For 12 crystals that contain titanium, the bulk modulus, maximum zone-centre phonon frequency without LO shift and Poisson's ratio were calculated with r2SCAN using the unnamed plane-wave code. The results are tabulated below.

| crystal | structure | bulk modulus (GPa) | max. phonon at Γ, no LO shift (cm⁻¹) | Poisson's ratio |
|---|---|---|---|---|
| TiAl6W | P4/mmm | 137.07 | 383 | 0.19 |
| TiTaSi2Ge2 | F222 | 154.62 | 365 | 0.20 |
| Ti2VCN2 | I4/mmm | 296.54 | 692 | 0.22 |
| TiV2MoN4 | P3m1 | 334.34 | 639 | 0.23 |
| TiNb2N3 | P-6m2 | 309.14 | 624 | 0.24 |
| Ti2CO | R-3m | 238.46 | 688 | 0.25 |
| Ti2N | rutile | 216.74 | 643 | 0.26 |
| TiTaN2 | P-6m2 | 320.17 | 689 | 0.27 |
| TiAlCu | half-Heusler | 119.18 | 313 | 0.28 |
| Ti2AsC | R-3m | 177.24 | 560 | 0.29 |
| TiPtRuSi2 | I-4m2 | 199.02 | 580 | 0.33 |
| TiMoC | I4_1md | 202.92 | 697 | 0.34 |

Crystals with a higher maximum zone-centre phonon frequency without LO shift mostly had a higher bulk modulus as well. Against this, TiMoC had a higher maximum zone-centre phonon frequency without LO shift than TiV2MoN4 (697 cm⁻¹ and 639 cm⁻¹), while its bulk modulus was lower (202.92 GPa and 334.34 GPa).